Bulk modulus, Young's modulus and maximum zone-centre phonon frequency without LO shift of crystals of three elements

Here are bulk modulus, Young's modulus and maximum zone-centre phonon frequency without LO shift for 13 crystals of three elements. All values come from PET-OMAD-S calculations run in UPET 0.3.1.

| crystal | structure | bulk modulus (GPa) | Young's modulus (GPa) | max. phonon at Γ, no LO shift (cm⁻¹) |
|---|---|---|---|---|
| V6BC3 | Amm2 | 291.75 | 488.08 | 724.56 |
| Sc7InN8 | C2/m | 196.83 | 348.92 | 624.48 |
| VGaO4 | Cmmm | 192.98 | 239.19 | 790.80 |
| NbPtSi2 | Pmmm | 199.60 | 165.01 | 349.18 |
| ZrTaGe2 | R-3m | 137.48 | 150.33 | 252.29 |
| MgBeSe4 | P2_1/c | 64.75 | 102.63 | 333.48 |
| Cu3TeC | Pmmm | 100.84 | 77.99 | 720.62 |
| In6SbP5 | Cm | 59.30 | 71.32 | 322.11 |
| ZnCd2Te3 | I-4m2 | 42.69 | 44.31 | 177.05 |
| Mg2HgPt | P6_3/mmc | 85.76 | 43.61 | 330.50 |
| NaHgP | P6_3mc | 32.40 | 42.08 | 236.71 |
| NaCdSb | P4/nmm | 28.90 | 32.17 | 152.16 |
| AgInTe2 | R3m | 39.93 | 29.16 | 185.89 |

V6BC3 comes out with the highest bulk modulus, 291.75 GPa. The lowest bulk modulus belongs to NaCdSb, at 28.90 GPa. Bulk modulus and Young's modulus tend to go up together here: where the bulk modulus is higher, the Young's modulus is mostly higher as well. Not every pair follows it. For Mg2HgPt the bulk modulus is 85.76 GPa and for In6SbP5 it is 59.30 GPa, but the Young's modulus of Mg2HgPt (43.61 GPa) is lower than that of In6SbP5 (71.32 GPa). With bulk modulus values of 196.83 GPa and 199.60 GPa, Sc7InN8 and NbPtSi2 are almost level, yet their Young's moduli differ clearly (348.92 GPa against 165.01 GPa).